### Calculated volume per atom, Debye temperature, bulk modulus and Young's modulus for crystals of three elements

Here are 11 crystals of three elements. The columns show volume per atom, Debye temperature, bulk modulus and Young's modulus. These are calculated values. The method is SevenNet-0, and the program is SevenNet.

```
crystal,structure,volume per atom (Å³),elastic Debye temperature (K),bulk modulus (GPa),Young's modulus (GPa)
TaNb3N4,C2,11.054,579,318,379.44
AlInO3,R3c,10.559,558,161,208.96
Cr2SO9,Cmmm,11.922,742,117,207.88
TaSiC2,P6_3mc,12.234,435,198,190.35
GaIn6N7,R3m,15.541,371,118,132.89
Mn2FeIr,Heusler,12.968,276,196,118.76
Mn5CoSn6,Immm,18.708,284,81,102.48
Al8SbP7,Cm,21.672,420,82,86.56
GaFe2Sb,P2_1,14.526,248,125,77.77
ErZrHf2,Pmm2,24.301,109,85,26.25
CsBaH3,cubic perovskite,26.590,186,13,23.43
```

- A higher Young's modulus mostly goes with a smaller volume per atom. The link is not strict.
- An exception is Mn5CoSn6 compared with GaFe2Sb. Its Young's modulus is higher: 102.48 GPa versus 77.77 GPa. Its volume per atom is larger: 18.708 Å³ versus 14.526 Å³.
- The top value of the volume per atom belongs to CsBaH3: 26.590 Å³. The bottom value belongs to AlInO3: 10.559 Å³.